This table covers 19 crystals of space group Imm2 that contain carbon. Their density, formation energy and mean nearest-neighbour distance were calculated with r2SCAN using the unnamed plane-wave code.

| crystal | density (g/cm³) | formation energy (eV/atom) | mean nearest-neighbour distance (Å) |
|---|---|---|---|
| Nb2Si3C5 | 4.61 | 0.066 | 1.930 |
| TiTaSiC3 | 8.13 | -0.270 | 2.076 |
| ZrMo2CN2 | 8.06 | -0.671 | 2.142 |
| K4ZrCO6 | 2.78 | -2.167 | 1.947 |
| TaNb2CN2 | 10.26 | -1.014 | 2.166 |
| Nb2V2CN3 | 7.17 | -1.035 | 2.115 |
| TiTaVC3 | 8.65 | -0.803 | 2.138 |
| Hf2Ti2NbC4N | 9.00 | -1.188 | 2.201 |
| ZrSi4Ge4C | 4.21 | 0.109 | 2.266 |
| Si4Ge4PbC | 5.02 | 0.308 | 2.313 |
| NbWC2 | 11.38 | -0.229 | 2.197 |
| TiTaWC3 | 11.83 | -0.614 | 2.175 |
| HfTaVC3 | 11.35 | -0.762 | 2.187 |
| K4HfCO6 | 3.49 | -2.173 | 1.943 |
| HfTaNbC3 | 11.69 | -0.879 | 2.248 |
| GeSn2C2 | 5.75 | 0.739 | 2.043 |
| K4HfCS6 | 2.58 | -1.139 | 2.384 |
| HfTaWC3 | 14.30 | -0.583 | 2.220 |
| Si4Ge4SnC | 4.42 | 0.236 | 2.308 |

In this set, the mean nearest-neighbour distance does not follow the formation energy in any recognizable way. Among the 3 crystals that contain potassium, the formation energy averages -1.826 eV/atom. The remaining crystals average -0.412 eV/atom. In this set the formation energy is highest for GeSn2C2 (0.739 eV/atom) and lowest for K4HfCO6 (-2.173 eV/atom).